Calculations with r2SCAN in VASP supplied the lattice parameter a, net spin moment per atom and density of the 13 crystals of space group P-62m shown in the table. The column for mean atomic mass reflects only the formula of each crystal, not any calculated property.

| crystal | a (Å) | mean atomic mass (u) | net moment per atom (μB) | density (g/cm³) |
|---|---|---|---|---|
| MnFeP | 6.1057 | 47.3 | 1.5 | 6.813 |
| TiCoGe | 6.1746 | 59.8 | 0.2 | 7.337 |
| Sc3TiO6 | 6.3427 | 27.9 | 0.1 | 3.268 |
| CoRhAs | 6.3530 | 78.9 | 0.5 | 9.435 |
| MnFeAs | 6.3928 | 61.9 | 1.6 | 7.844 |
| Y3CoO6 | 6.7173 | 42.2 | 0.4 | 4.164 |
| Y3VO6 | 6.7551 | 41.4 | 0.2 | 4.052 |
| Y3MnO6 | 6.8289 | 41.8 | 0.4 | 4.094 |
| Y3TiO6 | 6.8293 | 41.1 | 0.1 | 3.985 |
| MnFeSb | 7.0486 | 77.5 | 1.9 | 7.866 |
| La6TiVO12 | 7.2700 | 56.2 | 0.1 | 4.619 |
| La3TiO6 | 7.3013 | 56.1 | 0.1 | 4.601 |
| MnFeBi | 7.4761 | 106.6 | 2.2 | 9.488 |

A higher density tends to go with a larger net spin moment per atom, although not in every case. La6TiVO12 has a higher density than Y3VO6 (4.619 g/cm³ against 4.052 g/cm³), yet its net spin moment per atom is smaller, at 0.1 μB against 0.2 μB. Another counterexample is TiCoGe, whose density is higher than that of Y3CoO6 (7.337 g/cm³ against 4.164 g/cm³), while its net spin moment per atom, at 0.2 μB, is smaller than the 0.4 μB of Y3CoO6.